Calculations with r2SCAN+D3(BJ) in VASP supplied the electron affinity, ionisation energy and mean nearest-neighbour distance shown here for 7 single layers that contain nitrogen.

```
crystal    electron affinity (eV)  ionisation energy (eV)  mean nearest-neighbour distance (Å)
ZrNCl                        4.71                    6.92                               2.3377
ZrBrN                        4.46                    6.71                               2.3477
AgNO2                        5.22                    6.50                               1.4692
ZrIN                         4.42                    6.19                               2.4197
BN                           0.80                    6.03                               1.4437
FeSn2C6N6                    1.56                    5.74                               1.3473
B2AsN                        3.86                    5.40                               1.5929
```

Across the table, electron affinity mostly increases along with ionisation energy, so a higher ionisation energy tends to mean a larger electron affinity. BN and B2AsN run against this tendency: BN has the higher ionisation energy of the two (6.03 eV against 5.40 eV), yet its electron affinity is smaller (0.80 eV against 3.86 eV). Among all entries, ZrNCl shows the highest ionisation energy (6.92 eV) and B2AsN the lowest (5.40 eV).